Computed Debye temperature and minimum optical phonon frequency for crystals that contain silver

Listed here are Debye temperature and minimum optical phonon frequency for 15 crystals that contain silver. The values were obtained from calculations with SevenNet-l3i5 in SevenNet 0.13.0.

```
crystal              elastic Debye temperature (K)  min. optical phonon at Γ (cm⁻¹)
Co2NiAg (I4/mmm)                               379                            120.8
LaTiAgO4 (I4mm)                                338                             50.7
Al2CoAg (P4/mmm)                               316                             55.6
ZnNiAgPd (Cm)                                  269                             85.4
Zr4Ti4ZnAg3 (I4mm)                             247                             34.1
CuAgGeS3 (Cm)                                  246                             46.0
InAg2BS4 (I-4)                                 228                             29.9
InCuAgPt (Pmmm)                                198                             72.0
Cu9Ag3Sn4 (Pm)                                 185                             38.8
AgAu2Pd (P-6m2)                                184                             41.5
NiCuAg2Sn4 (C2/m)                              173                             38.0
Ag3Bi2SbSe6 (P-3m1)                            165                            -42.3
Cu2AgAuSn4 (P3m1)                              161                             42.4
Sc3AgAs2Se2 (P-4m2)                            158                             25.5
TaCuAg2Te4 (P-42m)                             120                             26.5
```

Where the Debye temperature is higher, the minimum optical phonon frequency is usually higher too. Not all crystals follow this pattern. For InAg2BS4, the Debye temperature is 228 K and thus higher than the 161 K of Cu2AgAuSn4, while the minimum optical phonon frequency of InAg2BS4 (29.9 cm⁻¹) is lower than that of Cu2AgAuSn4 (42.4 cm⁻¹). The 3 crystals that contain nickel have a mean minimum optical phonon frequency of 81.4 cm⁻¹, against 35.1 cm⁻¹ for the remaining crystals. The structure is not stable in this form wherever an imaginary phonon frequency is found. In the table, these frequencies are given as negative numbers.